## Table of formation energy and volume per atom for crystals that contain tungsten

The following data cover 14 crystals that contain tungsten. For each, the table gives the formation energy and volume per atom, calculated with PBE in Quantum ESPRESSO 7.5.

| crystal | structure | formation energy (eV/atom) | volume per atom (Å³) |
|---|---|---|---|
| SrCaW2O8 | I-4 | -2.650 | 14.299 |
| HfWO5 | I4mm | -2.597 | 19.667 |
| HfW2SnO10 | Cm | -2.190 | 13.928 |
| WO3 | ReO3 type | -2.112 | 13.950 |
| TaW2CN2 | P-6m2 | -0.535 | 10.588 |
| WP2 | C2/m | -0.388 | 14.849 |
| Ta4WMoC6 | P3m1 | -0.383 | 10.940 |
| NbW2C3 | P-6m2 | -0.202 | 10.868 |
| TiCuRuW | P4mm | -0.091 | 14.570 |
| W3Mo5 | Im-3m | -0.004 | 15.883 |
| ReW3 | Pm-3n | 0.031 | 15.984 |
| Co2W2CS | Pmn2_1 | 0.164 | 11.544 |
| TiCu2W | Pmm2 | 0.219 | 14.293 |
| AgRu2W | Heusler | 0.366 | 15.188 |

The volume per atom does not follow the formation energy in any clear way across the crystals listed. WP2 and Ta4WMoC6 have nearly the same formation energy (-0.388 eV/atom and -0.383 eV/atom), but clearly different volumes per atom: 14.849 Å³ and 10.940 Å³. The 4 crystals that contain carbon have a mean volume per atom of 10.985 Å³. For the others the mean is 15.261 Å³.